For 7 point defects in crystals that contain germanium, density of states near the Fermi level and change in volume per atom were computed with PBEsol, using the unnamed plane-wave code, and are collected below.

```
crystal	crystal structure	defect	DOS within 0.4 eV of the Fermi level (states/eV per atom)	change in volume (%)
NiPdGe2	P2_1/m	25% Ga	0.29	-0.73
SiGe2Sn	P3m1	Sb-doped, cell of 32 atoms	0.25	2.29
Si5Ge6Pb	P3m1	Bi-doped, cell of 36 atoms	0.28	1.78
Si3Ge3SnC	Pmm2	P-doped, cell of 32 atoms	0.16	3.41
Ge2Sn3	Cm	8.33% Si	0.44	-0.45
CoPtSiGe	Pmc2_1	Fe-doped, cell of 32 atoms	0.33	0.02
Si2Ge3C	P3m1	Al-doped, cell of 54 atoms	0.11	0.25
```

Of all entries, P-doped Si3Ge3SnC comes out with the largest change in volume per atom (3.41 %) and NiPdGe2 with 25% Ga with the smallest change in volume per atom (-0.73 %). As a rule, though with exceptions, the density of states near the Fermi level is lower in crystals whose change in volume per atom is larger. An exception is Sb-doped SiGe2Sn against Al-doped Si2Ge3C. Its change in volume per atom is larger (2.29 % against 0.25 %), yet its density of states near the Fermi level is higher (0.25 states/eV per atom against 0.11 states/eV per atom). Averaged over the 3 crystals that contain tin, the change in volume per atom is 1.75 %. The remaining crystals average 0.33 %.